This table lists the band gap and density of 8 crystals that contain chlorine, calculated with PBEsol+D3(BJ) in VASP 6.6.1. Unlike the other columns, the mean atomic mass is simply worked out from each formula. Band gaps calculated with PBEsol+D3(BJ) are usually smaller than measured ones.

| crystal | structure | band gap (eV) | density (g/cm³) | mean atomic mass (u) |
|---|---|---|---|---|
| MgCl2 | CdI2 type | 5.47 | 2.5 | 32 |
| NaCl | rock salt | 5.24 | 2.3 | 29 |
| MgCl2 | P6_3/mmc | 3.58 | 2.1 | 32 |
| CdCl2 | R-3m | 3.39 | 4.3 | 61 |
| KCdCClO3 | P-6m2 | 1.56 | 3.7 | 35 |
| Cs2Pb2Br3Cl3 | R-3m | 1.43 | 4.7 | 103 |
| LaBi2ClO4 | P4/mmm | 1.11 | 8.1 | 82 |
| ZnCdAsCl | R3m | 0.00 | 4.7 | 72 |

The density ranges from 2.1 g/cm³ for MgCl2 (P6_3/mmc) up to 8.1 g/cm³ for LaBi2ClO4. The mean atomic mass and the density mostly move together, so a higher mean atomic mass usually means a higher density.

MgCl2 (P6_3/mmc) and NaCl go against the trend. With 32 u against 29 u, MgCl2 (P6_3/mmc) has the higher mean atomic mass, yet its density of 2.1 g/cm³ is lower than the 2.3 g/cm³ of NaCl. Even with heavier atoms, MgCl2 (P6_3/mmc) ends up less dense than NaCl. Each atom of MgCl2 (P6_3/mmc) takes up 24.77 Å³, while each atom of NaCl takes up 20.69 Å³. Density is mean atomic mass divided by volume per atom, and the gap in volume is the larger effect.